Calculated volume per atom, formation energy and density for 15 crystals that contain silver (PET-OMat-S, UPET). Mean atomic mass comes straight from the formula, not from the calculations.

```
crystal      structure  mean atomic mass (u)  volume per atom (Å³)  formation energy (eV/atom)  density (g/cm³)
CoCu5AgPt         Pmm2                  85.0                12.995                        0.08           10.855
TaAgN2            R-3m                  79.2                13.680                       -0.52            9.615
NiAg          I4_1/amd                  83.3                14.137                        0.27            9.782
FeAg3             Pmm2                  94.9                16.539                        0.29            9.524
AgAu2PdPt2        Amm2                 166.4                16.587                       -0.02           16.658
AgBS2              R3m                  45.7                16.623                        0.03            4.565
Li3Ag2          P4/mmm                  47.3                16.642                       -0.19            4.721
AgAu5Pt6          I4mm                 188.6                16.668                       -0.01           18.790
TiGa2Ag          P-6m2                  73.8                16.830                       -0.20            7.281
Cu2Ag3PdSn2         Pm                  99.3                17.251                       -0.06            9.560
Ag2Au3Sn          C2/m                 154.2                19.010                       -0.08           13.471
NiAgSe2S2         P2/m                  64.8                19.326                       -0.12            5.565
Ag6TeC           P-6m2                  98.4                19.799                        0.67            8.249
Zr3Ag3Hg2         Pmm2                 124.8                20.560                        0.02           10.080
Ag3SnP7         P2_1/m                  59.9                20.583                       -0.06            4.834
```

- Range of volume per atom: from 12.995 Å³ for CoCu5AgPt up to 20.583 Å³ for Ag3SnP7.
- The density does not follow the volume per atom in any obvious way across these crystals.
- Mean atomic mass in u divided by volume per atom in Å³, times 1.6605, gives density in g/cm³.
- Li3Ag2 and AgAu5Pt6 have nearly the same volume per atom (16.642 Å³ and 16.668 Å³) but clearly different densities (4.721 g/cm³ and 18.790 g/cm³).
- Averaged over the 3 crystals that contain tin, the volume per atom is 18.948 Å³. The remaining crystals average 16.699 Å³.